Below are 8 crystals of two elements with their density of states near the Fermi level and Fermi velocity. The values come from calculations with rSCAN, run in VASP. All structures had been relaxed with PBE+D3(BJ) first. That is a different method from the one used here. The mean atomic mass is not a calculated result. It follows from the formula.

```json
[
  {"crystal": "MoS2 (R-3m)", "mean atomic mass (u)": 53, "DOS within 0.2 eV of the Fermi level (states/eV per atom)": 0.33, "mean Fermi velocity (×10⁵ m/s)": 4.206},
  {"crystal": "WS2 (CdI2 type)", "mean atomic mass (u)": 83, "DOS within 0.2 eV of the Fermi level (states/eV per atom)": 0.35, "mean Fermi velocity (×10⁵ m/s)": 4.704},
  {"crystal": "MoS2 (CdI2 type)", "mean atomic mass (u)": 53, "DOS within 0.2 eV of the Fermi level (states/eV per atom)": 0.39, "mean Fermi velocity (×10⁵ m/s)": 4.092},
  {"crystal": "MoN (I4/mmm)", "mean atomic mass (u)": 55, "DOS within 0.2 eV of the Fermi level (states/eV per atom)": 0.45, "mean Fermi velocity (×10⁵ m/s)": 4.903},
  {"crystal": "MoN (NiAs type)", "mean atomic mass (u)": 55, "DOS within 0.2 eV of the Fermi level (states/eV per atom)": 0.45, "mean Fermi velocity (×10⁵ m/s)": 7.230},
  {"crystal": "MoN (WC type)", "mean atomic mass (u)": 55, "DOS within 0.2 eV of the Fermi level (states/eV per atom)": 0.52, "mean Fermi velocity (×10⁵ m/s)": 6.573},
  {"crystal": "NbS2 (CdI2 type)", "mean atomic mass (u)": 52, "DOS within 0.2 eV of the Fermi level (states/eV per atom)": 0.52, "mean Fermi velocity (×10⁵ m/s)": 5.019},
  {"crystal": "MoN (zinc blende)", "mean atomic mass (u)": 55, "DOS within 0.2 eV of the Fermi level (states/eV per atom)": 0.99, "mean Fermi velocity (×10⁵ m/s)": 4.055}
]
```

The Fermi velocity is highest for MoN (NiAs type) (7.230 ×10⁵ m/s) and lowest for MoN (zinc blende) (4.055 ×10⁵ m/s). No clear tendency connects the density of states near the Fermi level with the Fermi velocity in these crystals. The 4 crystals that contain sulfur have a mean Fermi velocity of 4.505 ×10⁵ m/s. The others have a mean of 5.690 ×10⁵ m/s.